**Calculated net spin moment per atom, density of states near the Fermi level and work function of films with (001) faces**

In the table below, 9 films with (001) faces are listed together with their net spin moment per atom, density of states near the Fermi level and work function, which were calculated with PBEsol using Quantum ESPRESSO.

\begin{tabular}{lrrrrr}
\hline
crystal & crystal structure & film & net moment per atom (μB) & DOS within 0.2 eV of the Fermi level (states/eV per atom) & work function (eV) \\
\hline
MnFe2(001) & Fmmm & 5.9 Å & 1.77 & 1.42 & 5.05 \\
Co3Ni2(001) & C2/m & 3.9 Å & 1.40 & 1.53 & 4.51 \\
FeNi2Ru(001) & – & 9 Å, Ru at the surface & 1.16 & 1.23 & 4.99 \\
Fe4B3(001) & C2/c & 7.4 Å & 0.91 & 0.70 & 4.63 \\
CoCu(001) & Pmmn & 20.1 Å & 0.80 & 0.90 & 4.47 \\
ZrHfCu(001) & – & 11 Å, Hf at the surface & 0.30 & 1.35 & 4.11 \\
HfTiZn(001) & – & 11 Å, Hf at the surface & 0.10 & 0.83 & 4.34 \\
MoO2(001) & P4\_2/mnm & 7.9 Å & 0.00 & 0.55 & 4.05 \\
CrGe(001) & P2\_13 & 4.7 Å & 0.00 & 0.75 & 4.54 \\
\hline
\end{tabular}

For most entries, a larger net spin moment per atom is accompanied by a higher density of states near the Fermi level. An exception is found in Fe4B3(001) and ZrHfCu(001): Fe4B3(001) has the larger net spin moment per atom of the two (0.91 μB against 0.30 μB), yet its density of states near the Fermi level is lower than that of ZrHfCu(001) (0.70 states/eV per atom against 1.35 states/eV per atom).